**Selenium vacancies and their computed defect formation energy, maximum shift of a host atom and outward shift of the neighbours**

The table below covers 14 selenium vacancies. For each one it gives the defect formation energy, maximum shift of a host atom and outward shift of the neighbours as I computed them with PET-OMAD-S in UPET 0.3.1.

| crystal | crystal structure | defect | defect formation energy (eV) | max. shift of a host atom (Å) | mean outward shift of neighbours (Å) |
|---|---|---|---|---|---|
| TiSe | Pnma | Se vacancy, cell of 31 atoms | 4.154 | 0.1 | -0.024 |
| Mo5Te2Se8 | – | Se vacancy (site 7 of 8), sheet, cell of 29 atoms | 2.857 | 0.1 | 0.028 |
| OsSe2 | Pa-3 | Se vacancy, cell of 23 atoms | 3.884 | 0.2 | 0.035 |
| PdSe2 | Pa-3 | Se vacancy, cell of 23 atoms | 0.664 | 0.2 | 0.003 |
| GaInTeSe | – | Se vacancy, sheet, cell of 35 atoms | 2.992 | 0.3 | -0.289 |
| SiPb2Se4 | P2_1/c | Se vacancy (site 4 of 4), cell of 27 atoms | 1.948 | 0.3 | -0.274 |
| MgPbTeSe | R3m | Se vacancy, cell of 27 atoms | 2.642 | 0.4 | -0.017 |
| PdSeS | P2_1/c | Se vacancy, cell of 23 atoms | 1.863 | 0.5 | -0.176 |
| Mg4TeSe3 | P3m1 | Se vacancy (site 2 of 3), cell of 31 atoms | 3.884 | 0.6 | -0.232 |
| Mg2Zn2SeS3 | P3m1 | Se vacancy, cell of 31 atoms | 3.551 | 0.6 | -0.234 |
| Zn2SeS | R3m | Se vacancy, cell of 27 atoms | 3.054 | 0.6 | -0.326 |
| CdHgSeS | R3m | Se vacancy, cell of 27 atoms | 1.409 | 0.7 | -0.379 |
| Cd2TeSe | P-4m2 | Se vacancy, cell of 31 atoms | 2.674 | 0.8 | -0.289 |
| GeSe | R3m | Se vacancy, cell of 31 atoms | 2.045 | 1.0 | -0.247 |

Crystals with a larger outward shift of the neighbours mostly have a smaller maximum shift of a host atom, though not in every case. I'd point to the Se vacancy in Mg4TeSe3 and the Se vacancy in GaInTeSe as one exception. The outward shift of the neighbours is -0.232 Å for the Se vacancy in Mg4TeSe3 and -0.289 Å for the Se vacancy in GaInTeSe, while the maximum shift of a host atom is 0.6 Å for the Se vacancy in Mg4TeSe3 and 0.3 Å for the Se vacancy in GaInTeSe, so the maximum shift of a host atom of the Se vacancy in Mg4TeSe3 is larger despite its larger outward shift of the neighbours. A further case is the Se vacancy in GeSe against the Se vacancy in Zn2SeS. Although the Se vacancy in GeSe has the larger outward shift of the neighbours (-0.247 Å vs. -0.326 Å), the maximum shift of a host atom of the Se vacancy in GeSe is larger than that of the Se vacancy in Zn2SeS, 1.0 Å vs. 0.6 Å.

These are neutral defects. Their energies are for atoms exchanged with the pure elements.